This file holds volume per atom and band gap for 11 crystals that contain barium. The values come from HSE06 calculations run in VASP.

```
crystal             volume per atom (Å³)  band gap (eV)
BaPb3 (Cu3Au type)                33.095          0.000
Ba2TiNbO6 (Fm-3m)                 13.088          0.000
BaSrBi2O6 (Cm)                    15.991          1.077
BaSe (CsCl type)                  31.207          2.107
Ba2SO (Pmma)                      25.976          2.287
Ba3SnO4 (Amm2)                    20.148          2.483
BaNaVF6 (P312)                    16.575          3.724
BaSr3O4 (Pm-3m)                   18.292          3.921
Ba2ZrGeO6 (Fm-3m)                 13.115          5.701
Ba4ClF7 (Pm)                      21.074          7.482
BaSiF6 (R-3m)                     13.276         10.044
```

The largest volume per atom belongs to BaPb3 (33.095 Å³). The smallest volume per atom belongs to Ba2TiNbO6 (13.088 Å³). In this table, the band gap says little about the volume per atom.